## Computed ionisation energy, electron affinity and band gap for a set of films that contain oxygen

Below are 8 films that contain oxygen with their ionisation energy, electron affinity and band gap. Every value comes from an r2SCANh calculation in the unnamed plane-wave code. Before these calculations, all structures were relaxed with a different method, PBEsol.

| crystal | crystal structure | film | ionisation energy (eV) | electron affinity (eV) | band gap (eV) |
|---|---|---|---|---|---|
| Cs2CuAuO2(010) | C2/m | 5.8 Å | 2.4 | 0.60 | 1.8 |
| La3YO6(11-20) | P3m1 | 7.7 Å | 4.7 | 0.76 | 3.9 |
| InCuO2(11-20) | R-3m | 8.3 Å | 4.9 | 3.72 | 1.2 |
| Mg3ZnO4(110) | P4/mmm | 10.6 Å | 5.5 | 1.57 | 3.9 |
| HfCdO3(11-20) | R3c | 8.3 Å | 7.0 | 3.49 | 3.5 |
| GaInO3(100) | C2/m | 19.1 Å | 7.5 | 4.27 | 3.3 |
| VTlO3(010) | Pbcm | 21.9 Å | 7.7 | 4.03 | 3.7 |
| HfSiO4(010) | Cmmm | 13.0 Å | 8.1 | 5.14 | 3.0 |

The ionisation energy and the electron affinity tend to rise together: a higher ionisation energy usually comes with a larger electron affinity. Compare Mg3ZnO4(110) with InCuO2(11-20): a higher ionisation energy for Mg3ZnO4(110) (5.5 eV against 4.9 eV) comes with a smaller electron affinity (1.57 eV against 3.72 eV).